# Calculated values: lattice parameter b and mean nearest-neighbour distance of crystals of space group Immm that contain silicon

The following 10 crystals of space group Immm that contain silicon are shown with lattice parameter b and mean nearest-neighbour distance. The calculations used LAK and were run in VASP. The mean atomic mass comes from the chemical formula, not from the calculations.

\begin{tabular}{lrrr}
\hline
crystal & b (Å) & mean atomic mass (u) & mean nearest-neighbour distance (Å) \\
\hline
Si3SnO8 & 6.0538 & 27.58 & 1.8010 \\
Si2GeSnO8 & 6.1525 & 31.29 & 1.8262 \\
HfSi2GeO8 & 6.1705 & 36.27 & 1.8292 \\
HfTiSi2O8 & 6.2775 & 34.21 & 1.8373 \\
HfSi2SnO8 & 6.3010 & 40.11 & 1.8415 \\
ZrHfSi2O8 & 6.3376 & 37.82 & 1.8500 \\
HfSiGe2O8 & 6.2468 & 39.99 & 1.8526 \\
HfSiSn2O8 & 6.5635 & 47.67 & 1.9148 \\
Hf3SiO8 & 6.5984 & 57.63 & 1.9161 \\
CoNi2Si6 & 5.3783 & 38.31 & 2.3144 \\
\hline
\end{tabular}

In general, the larger the lattice parameter b, the higher the mean atomic mass. Not every pair fits. For HfTiSi2O8 the lattice parameter b is 6.2775 Å, for CoNi2Si6 it is 5.3783 Å, so HfTiSi2O8 has the larger lattice parameter b. Its mean atomic mass, 34.21 u, is still lower than that of CoNi2Si6, 38.31 u. ZrHfSi2O8 against HfSiGe2O8 is a further exception. For ZrHfSi2O8 the lattice parameter b is 6.3376 Å, for HfSiGe2O8 it is 6.2468 Å, so ZrHfSi2O8 has the larger lattice parameter b. The mean atomic mass of ZrHfSi2O8 is 37.82 u, which is lower than 39.99 u. The table can be split by whether the crystals contain hafnium. The 7 that do have a mean lattice parameter b of 6.3565 Å. The others have a mean of 5.8615 Å. Of these crystals, Hf3SiO8 has the largest lattice parameter b, at 6.5984 Å. CoNi2Si6 has the smallest lattice parameter b, at 5.3783 Å.